For 17 selenium vacancies, the table gives the outward shift of the neighbours and defect formation energy as calculated with rVV10 in the unnamed code.

| crystal | crystal structure | defect | mean outward shift of neighbours (Å) | defect formation energy (eV) |
|---|---|---|---|---|
| P8TeSe3 | P3m1 | Se vacancy (site 1 of 3), cell of 47 atoms | -0.018 | 0.2 |
| PdSe2 | Pbca | Se vacancy, cell of 23 atoms | -0.020 | 0.8 |
| PtMo3Se8 | Pmm2 | Se vacancy (site 1 of 4), cell of 23 atoms | 0.012 | 1.3 |
| GeSb2Se4 | R3m | Se vacancy (site 2 of 4), cell of 27 atoms | -0.091 | 1.5 |
| MnBi2Te2Se2 | Cm | Se vacancy (next to 3 Bi), cell of 27 atoms | -0.139 | 1.6 |
| GeSb2Te2Se2 | R3m | Se vacancy (6-fold site), cell of 27 atoms | -0.067 | 1.7 |
| Ta2Sn3Se10 | C2/m | Se vacancy (site 2 of 5), cell of 29 atoms | 0.323 | 1.8 |
| Sn2SeS | Pmn2_1 | Se vacancy, cell of 31 atoms | -0.386 | 2.0 |
| Bi4Te3Se3 | R3m | Se vacancy (site 1 of 3), cell of 29 atoms | -0.104 | 2.0 |
| GeSnTeSe | Pm | Se vacancy (next to 3 Ge), cell of 31 atoms | -0.153 | 2.1 |
| Ge8Te3Se3S2 | Pm | Se vacancy (site 2 of 3), cell of 31 atoms | -0.388 | 2.2 |
| WTeSe | P6_3mc | Se vacancy, cell of 23 atoms | -0.128 | 3.2 |
| NbWSe4 | P-6m2 | Se vacancy (next to 3 W), cell of 23 atoms | -0.072 | 3.3 |
| Zr2TiSe4S2 | P3m1 | Se vacancy (site 2 of 4), cell of 35 atoms | 0.065 | 3.3 |
| HfWSe2S2 | P3m1 | Se vacancy (next to 3 W), cell of 23 atoms | -0.037 | 3.5 |
| NbWTe2Se2 | P-6m2 | Se vacancy, cell of 23 atoms | -0.049 | 3.5 |
| Zr3Te2Se4 | P3m1 | Se vacancy (site 3 of 4), cell of 35 atoms | 0.070 | 3.6 |

No crystal here exceeds the Se vacancy in Zr3Te2Se4 in defect formation energy, and none falls below the Se vacancy in P8TeSe3. Between outward shift of the neighbours and defect formation energy, the values in the table reveal no clear connection. The mean defect formation energy is 3.4 eV for the 4 crystals that contain tungsten and 1.9 eV for the others.

The defects carry no charge, and atoms removed or added are exchanged with the pure elements.